### Crystals that contain iodine, calculated density and mean nearest-neighbour distance

For 10 crystals that contain iodine, the density and mean nearest-neighbour distance were calculated with CHGNet 0.3.0+D3(BJ) in the chgnet package. The values are given below. The mean atomic mass is not a calculated result. It follows from the formula.

| crystal | density (g/cm³) | mean nearest-neighbour distance (Å) | mean atomic mass (u) |
|---|---|---|---|
| CdI2 (P3m1) | 5.7 | 3.003 | 122.07 |
| LiI (rock salt) | 4.5 | 2.916 | 66.92 |
| K10IN3 (P-6m2) | 1.9 | 2.859 | 39.99 |
| MgHgI4 (P-4m2) | 5.2 | 2.787 | 122.08 |
| ZrI4 (P-43m) | 4.4 | 2.692 | 119.76 |
| Hg3AsSe4I (P6_3mc) | 7.3 | 2.590 | 124.39 |
| CuI (wurtzite) | 5.9 | 2.574 | 95.22 |
| ZrIN (Pmmn) | 5.3 | 2.405 | 77.38 |
| KMgNiIO6 (P312) | 3.8 | 2.038 | 34.50 |
| HC5SIO (P2_1/c) | 2.8 | 1.401 | 26.22 |

Where the density is higher, the mean atomic mass is mostly higher too. Against the tendency, the mean atomic mass of CuI is lower than that of MgHgI4 (95.22 u against 122.08 u), although CuI has the higher density (5.9 g/cm³ against 5.2 g/cm³). MgHgI4 is less dense than CuI even though its atoms are heavier. The reason is the larger volume per atom of MgHgI4, 39.1 Å³, compared with 26.6 Å³ for CuI. Density is mean atomic mass over volume per atom.